Crystals that contain hydrogen: refractive index, density, minimum direct gap and static permittivity

Set: 6 crystals that contain hydrogen. Quantities: refractive index, density, minimum direct gap and static permittivity. Source: r2SCAN+D3(BJ)-ATM calculations in the unnamed plane-wave code.

```
crystal    structure  long-wavelength refractive index  density (g/cm³)  minimum direct gap (eV)  static relative permittivity
NaH        rock salt                              1.70             1.49                    5.330                          8.13
Li4AsH        I4_1/a                              2.48             1.95                    1.759                         20.32
Ca2H3NO6       P-62m                              1.69             2.80                    3.907                          9.23
Ca2PH3O6       P-62m                              1.73             2.83                    2.032                         11.53
Ca2AsH3O6      P-62m                              1.86             3.28                    1.559                         29.85
CdH2O2         P-3m1                              1.80             4.96                    2.667                          7.47
```

Of all entries, Ca2AsH3O6 shows the highest static permittivity, 29.85. At the other end is CdH2O2, with 7.47. A higher static permittivity usually goes with a smaller minimum direct gap in this table. NaH goes against this. Its static permittivity is higher than that of CdH2O2 (8.13 against 7.47). Yet its minimum direct gap is larger (5.330 eV against 2.667 eV).

Calculations like these do not tell whether a crystal can actually be made. Several of the crystals here exist only on paper.